Computed formation energy, elastic constant C44 and bulk modulus of selected crystals that contain selenium

For 18 crystals that contain selenium, the formation energy, elastic constant C44 and bulk modulus given below were obtained from LDA calculations performed in CP2K 2026.2.

| crystal | formation energy (eV/atom) | C44 (GPa) | bulk modulus (GPa) |
|---|---|---|---|
| GaCd2AgSe4 (I-42m) | -0.4655 | 25 | 60.91 |
| Mo2Te3Se (P-3m1) | -0.3052 | 20 | 46.52 |
| ZrTiSe4 (P-3m1) | -1.2646 | 16 | 40.46 |
| BiSe (P-3m1) | -0.2730 | 35 | 47.64 |
| GaTlTeSe (R3m) | -0.2456 | 13 | 31.06 |
| ScBSe3 (I-4m2) | -0.7180 | 28 | 90.34 |
| ZrSeS (P3m1) | -1.5828 | 13 | 40.65 |
| MoTeSe (P-6m2) | -0.4115 | 20 | 49.17 |
| Hg5Se2S3 (I-4m2) | -0.2421 | 23 | 61.72 |
| Cd5Se2S3 (I-4m2) | -0.6089 | 25 | 60.96 |
| VSe2 (CdI2 type) | -0.7418 | 20 | 49.71 |
| ZnPbSe2 (R-3m) | -0.4330 | 34 | 71.88 |
| In2Se2S (P-3m1) | -0.5340 | 6 | 36.69 |
| ZrTiSe2S2 (P-3m1) | -1.4675 | 17 | 42.99 |
| Zr2SeS3 (P3m1) | -1.6751 | 14 | 42.81 |
| Ge2SnSe3 (P3m1) | -0.2691 | 43 | 51.04 |
| ZnCdSeS (R3m) | -0.6869 | 20 | 67.53 |
| Cd3SeS2 (I-4m2) | -0.6178 | 25 | 61.49 |

The lowest elastic constant C44 in the table is that of In2Se2S (6 GPa), and the highest elastic constant C44 is that of Ge2SnSe3 (43 GPa). A higher bulk modulus generally goes with a higher elastic constant C44 in this set. Comparing ZnCdSeS with BiSe gives a counterexample. The bulk modulus of ZnCdSeS (67.53 GPa) exceeds that of BiSe (47.64 GPa), while the elastic constant C44 of ZnCdSeS (20 GPa) is lower than that of BiSe (35 GPa). Averaged over the 4 crystals that contain zirconium, the elastic constant C44 is 15 GPa. For the remaining crystals, the mean is 24 GPa.